Effective hole mass, band gap and density of crystals of three elements

For 12 crystals of three elements I computed the effective hole mass, band gap and density using LDA as implemented in SIESTA 5.4.2. The values are collected below. Volumes from LDA are usually a little smaller than measured, so the densities are a little too high.

<table>
<tr><th>crystal</th><th>hole mass (mₑ)</th><th>band gap (eV)</th><th>density (g/cm³)</th></tr>
<tr><td>ZrHfO4 (P2_1/c)</td><td>2.0</td><td>3.61</td><td>7.520</td></tr>
<tr><td>Sr2IBr3 (P-6m2)</td><td>2.6</td><td>3.16</td><td>3.342</td></tr>
<tr><td>HfTiO4 (I4_1md)</td><td>2.1</td><td>2.35</td><td>7.254</td></tr>
<tr><td>TaNbO5 (Pmn2_1)</td><td>2.2</td><td>1.74</td><td>6.206</td></tr>
<tr><td>Zn2CdS3 (P3m1)</td><td>0.4</td><td>1.61</td><td>4.658</td></tr>
<tr><td>NaTlI2 (P4/mmm)</td><td>0.5</td><td>1.59</td><td>6.212</td></tr>
<tr><td>CdZnS2 (P6_3mc)</td><td>0.4</td><td>1.44</td><td>4.685</td></tr>
<tr><td>CaZn2N2 (P-3m1)</td><td>0.3</td><td>1.10</td><td>5.641</td></tr>
<tr><td>ZrIN (Pmmn)</td><td>0.3</td><td>1.04</td><td>5.580</td></tr>
<tr><td>HfIN (R-3m)</td><td>0.5</td><td>0.71</td><td>8.956</td></tr>
<tr><td>In2CdTe4 (I-4)</td><td>0.1</td><td>0.70</td><td>6.053</td></tr>
<tr><td>NaBrF (I4/mmm)</td><td>1.0</td><td>0.41</td><td>3.783</td></tr>
</table>

On the whole, the effective hole mass is larger where the band gap is larger. An exception I find is CaZn2N2, whose band gap (1.10 eV) is larger than that of NaBrF (0.41 eV) while its effective hole mass (0.3 mₑ) is smaller than that of NaBrF (1.0 mₑ).